# Volume per atom and formation energy across a set of crystals of space group R3m

We calculated the volume per atom and formation energy of 11 crystals of space group R3m with PET-OMAD-S, running the calculations in UPET. The table gathers the results.

| crystal | volume per atom (Å³) | formation energy (eV/atom) |
|---|---|---|
| Zr2Hf2CN3 | 11.807 | -1.75 |
| CaScTlN2 | 15.591 | -0.91 |
| MgAlIn3CdS8 | 21.612 | -0.83 |
| AlCdAsSe | 25.117 | -0.50 |
| Cd6HgTe7 | 34.314 | -0.34 |
| Ga4InAs5 | 23.819 | -0.27 |
| GaIn3As4 | 26.905 | -0.21 |
| In3Au2Sb | 23.939 | -0.17 |
| CuAsSe2 | 23.271 | 0.04 |
| In2B3As4N | 16.014 | 0.18 |
| SiGe2C | 16.157 | 0.48 |

The formation energy and the volume per atom do not follow each other in any clear way across these crystals.